# Calculated volume per atom, density and formation energy for crystals that contain lanthanum

PET-MAD-S 1.6 calculations in UPET gave the volume per atom, density and formation energy listed here for 10 crystals that contain lanthanum. The mean atomic mass needed no calculation beyond the formula.

```
crystal,structure,volume per atom (Å³),density (g/cm³),mean atomic mass (u),formation energy (eV/atom)
LaYCF,R3m,18.1,5.9,65,-1.7541
LaIr3Si2,P6/mmm,16.9,12.7,129,-1.0168
La2Pd3IrSi4,P4mm,18.2,8.2,90,-1.0092
La2Al3Ga3Pt4,P6/mmm,18.5,10.1,112,-0.9938
La2Al3Ga3Pd4,P6/mmm,18.4,7.5,83,-0.8614
LaCuSbCl,R3m,37.2,4.0,90,-0.7795
LaGa3Pd,I-4m2,19.4,7.8,91,-0.7779
LaAu3,P6_3/mmc,22.6,13.4,182,-0.6945
LaWAs3,R-3c,22.8,8.0,110,-0.5070
Sr2LaIn,Heusler,36.2,4.9,107,-0.0516
```

- In formation energy, the table spanned -1.7541 eV/atom (LaYCF) to -0.0516 eV/atom (Sr2LaIn).
- Where the volume per atom was larger, the formation energy was mostly higher too.
- Against this tendency, LaCuSbCl had a larger volume per atom than LaAu3 (37.2 Å³ and 22.6 Å³) but a lower formation energy (-0.7795 eV/atom and -0.6945 eV/atom).
- A similar volume per atom (18.1 Å³ for LaYCF, 18.2 Å³ for La2Pd3IrSi4) did not mean a similar formation energy, which came out as -1.7541 eV/atom and -1.0092 eV/atom.

It remains open from these calculations whether all the crystals can be made. Several are only hypothetical.